# Net spin moments per atom for a set of crystals of three elements

This table gives net spin moments per atom for 13 crystals of three elements. None of these values are measured. They come from revPBE calculations carried out in SIESTA. All structures used here were first relaxed with PBEsol. The mean atomic mass in the table is not a result of the calculations. It follows directly from the formula.

```
crystal,net moment per atom (μB),mean atomic mass (u)
LiMg14Ti (Amm2),0.1,25
V3CrO8 (Cmmm),0.4,28
NbVO4 (I4_1md),0.3,35
Na2MnCl4 (Pbam),0.7,35
Ti3InO6 (R3),0.3,35
NbFeO4 (Cmmm),0.8,35
CrSbO3 (P4mm),0.6,44
Zr5CrN6 (Pmmm),0.2,49
Mg3Co8Pd (P-4m2),1.0,54
MnWB2 (Amm2),0.5,65
Co2Ni3Pt3 (Pmmm),0.9,110
LuVCd (Fmm2),0.0,113
LuVIn (Fmm2),0.0,114
```

The 4 crystals that contain vanadium have a mean net spin moment per atom of 0.2 μB, compared with 0.6 μB for the others. For this set of crystals, the net spin moment per atom does not follow the mean atomic mass in any obvious way.